# Lattice parameter a and elastic constant C12 for a set of crystals of the CsCl type

For 18 crystals of the CsCl type, the table gives lattice parameter a and elastic constant C12. The values come from PET-OMat-S calculations that I run in UPET 0.3.1.

| crystal | a (Å) | C12 (GPa) |
|---|---|---|
| LiIn | 3.4063 | 23.4 |
| CaHg | 3.8017 | 25.5 |
| LiAg | 3.1813 | 37.6 |
| YAg | 3.6444 | 47.7 |
| GdIn | 3.8034 | 55.9 |
| GaAg | 3.2914 | 65.4 |
| ScCu | 3.2505 | 69.8 |
| InCu | 3.2791 | 74.5 |
| MgPd | 3.1861 | 98.3 |
| TiZn | 3.1460 | 98.7 |
| RuGe | 3.0354 | 113.0 |
| HfCu | 3.2336 | 114.3 |
| MnPd | 3.1216 | 122.0 |
| CuPd | 3.0087 | 141.5 |
| MnNi | 2.9124 | 149.9 |
| FeCo | 2.8422 | 151.6 |
| NiSi | 2.8228 | 171.3 |
| FeRh | 3.0026 | 179.7 |

I see a tendency for the elastic constant C12 to be lower in crystals whose lattice parameter a is larger. Compare InCu with LiAg. The lattice parameter a is 3.2791 Å for InCu and 3.1813 Å for LiAg. The elastic constant C12 is 74.5 GPa and 37.6 GPa. So InCu has the larger lattice parameter a and yet the higher elastic constant C12. The elastic constant C12 ranges from 23.4 GPa for LiIn up to 179.7 GPa for FeRh. Averaged over the crystals that contain silver, 3 in all, the elastic constant C12 is 50.2 GPa. For the rest it is 106.0 GPa. RuGe has an elastic constant C12 of 113.0 GPa and FeRh one of 179.7 GPa, although their lattice parameter a is almost the same (3.0354 Å and 3.0026 Å).